# The electron affinity and band gap of films with (110) faces that contain germanium

This step of the workflow collects the electron affinity and band gap of 11 films with (110) faces that contain germanium, each calculated with HSE06@PBE using GPAW 26.7.0. The calculations start from structures that were relaxed earlier with PBE.

\begin{tabular}{lrrrr}
\hline
crystal & crystal structure & film & electron affinity (eV) & band gap (eV) \\
\hline
SiGe(110) & zinc blende & 5.9 Å, H-capped & 2.9 & 2.2 \\
GeSe2(110) & I-42d & 6.4 Å & 4.2 & 2.1 \\
GeO2(110) & rutile & 9.5 Å & 6.2 & 2.8 \\
HfGeTe4(110) & Cmc2\_1 & 11.5 Å & 4.1 & 1.0 \\
SiGeO4(110) & C222\_1 & 10.1 Å & 4.1 & 5.7 \\
GeSnO4(110) & I4\_1md & 9.4 Å & 6.3 & 3.1 \\
In2Ge2O7(110) & C2/m & 15.9 Å & 5.6 & 3.1 \\
CaMgGe(110) & half-Heusler & 19.2 Å & 2.8 & 1.1 \\
CsRbGeF6(110) & F-43m & 6.4 Å & 1.6 & 8.2 \\
SiGe2Sn(110) & I-42d & 8.3 Å, H-capped & 3.3 & 1.6 \\
KNaGeF6(110) & F-43m & 11.7 Å & 2.6 & 7.6 \\
\hline
\end{tabular}

The values in the table do not show any clear tendency linking the electron affinity with the band gap. Taken together, the 4 crystals in the table that contain oxygen have a mean electron affinity of 5.5 eV. For the other crystals, the mean is 3.1 eV.